Numerical experiment: mean nearest-neighbour distance and density of states near the Fermi level of films that contain germanium

PBE calculations in GPAW supplied the mean nearest-neighbour distance and density of states near the Fermi level of the 8 films that contain germanium in the following table.

| crystal | crystal structure | film | mean nearest-neighbour distance (Å) | DOS within 0.2 eV of the Fermi level (states/eV per atom) |
|---|---|---|---|---|
| GePb(110) | zinc blende | 18.2 Å | 2.776 | 0.24 |
| ZrPtGe2(100) | Pmn2_1 | 4.1 Å | 2.648 | 0.55 |
| PtW2Si2Ge(110) | – | 9 Å, Pt at the surface | 2.609 | 0.65 |
| WSiGe(010) | Cmmm | 8.1 Å | 2.569 | 0.50 |
| MoSiGe(010) | Cmmm | 4.0 Å | 2.558 | 1.31 |
| PtGe2(010) | Pnnm | 15.7 Å | 2.513 | 0.45 |
| NiPtSiGe(010) | Pmc2_1 | 18.0 Å | 2.365 | 0.41 |
| NiGe(001) | Pnma | 5.8 Å | 2.350 | 0.57 |

The mean nearest-neighbour distance ranges from 2.350 Å for NiGe(001) to 2.776 Å for GePb(110). The mean nearest-neighbour distance and the density of states near the Fermi level show no evident connection here.